## Crystals of three elements: effective hole mass and minimum direct gap

For 8 crystals of three elements, the table gives effective hole mass and minimum direct gap as calculated with PBEsol+U in SIESTA. Relaxation of the structures was done separately, with PBE. Unlike the other columns, the mean atomic mass comes from the formula alone.

| crystal | mean atomic mass (u) | hole mass (mₑ) | minimum direct gap (eV) |
|---|---|---|---|
| SnPbO3 (I4/m) | 74.8 | 3.485 | 1.638 |
| SnSiO4 (P-3m1) | 35.1 | 2.096 | 1.401 |
| HfTi3O8 (P2/m) | 37.5 | 2.066 | 2.203 |
| SiGeO4 (P-3m1) | 27.5 | 1.808 | 3.429 |
| FeHO2 (Pnma) | 22.2 | 1.361 | 1.917 |
| PbTiO3 (I4/m) | 60.6 | 1.326 | 2.659 |
| TiSiO4 (P-3m1) | 23.3 | 1.201 | 3.513 |
| PbZrO3 (I4/m) | 69.3 | 1.157 | 2.310 |

The minimum direct gap is largest for TiSiO4 and smallest for SnSiO4, at 3.513 eV and 1.401 eV. The minimum direct gap mostly falls as the effective hole mass rises: a larger effective hole mass tends to mean a smaller minimum direct gap. One exception is SiGeO4. Its effective hole mass is larger than that of PbZrO3, 1.808 mₑ against 1.157 mₑ, but its minimum direct gap is larger, 3.429 eV against 2.310 eV.